This brief collects calculated values of band gap and effective electron mass for 6 crystals of space group I4_1/amd. All calculations were done with LDA in VASP 6.6.1.

```
crystal  band gap (eV)  electron mass (mₑ)
YAlN2             1.00                 0.3
HfGeO4            4.04                 0.5
YGaN2             1.51                 0.4
YInN2             1.41                 0.2
CdCu2O4           0.33                 2.4
ScInN2            1.69                 0.3
```

Across these entries, the effective electron mass and the band gap vary without an evident pattern between them. Of all entries, CdCu2O4 shows the smallest band gap, 0.33 eV, while HfGeO4 shows the largest, 4.04 eV. Consider YAlN2 1.00 eV, YGaN2 1.51 eV, YInN2 1.41 eV. A single element moves down its group, yet the band gap does not change in one direction only.